Calculated formation energy and volume per atom of crystals that contain tin

Calculations with PBEsol, carried out in Quantum ESPRESSO, provided the formation energy and volume per atom of the 10 crystals that contain tin given in the table.

```
crystal    structure  formation energy (eV/atom)  volume per atom (Å³)
HfTiSn2O6     P4/mmm                     −2.3715                12.819
SnO2            C2/c                     −1.4492                16.023
ZrSnSe2S2        P-4                     −0.6544                29.122
ZnSnAs2          R3m                     −0.1146                25.009
NiSn       CsCl type                     −0.0316                15.694
Ge2SnN4        I-42d                     −0.0162                12.387
Ge2SnN4           Pm                     −0.0142                13.605
Si7Ge2Sn         R3m                      0.0685                21.787
SiGe3Sn2        P3m1                      0.0758                26.062
SiSnC2         P-4m2                      0.3407                12.869
```

The volume per atom is largest for ZrSnSe2S2 (29.122 Å³) and smallest for Ge2SnN4 (I-42d) (12.387 Å³). No clear relation between the formation energy and the volume per atom is apparent in this table.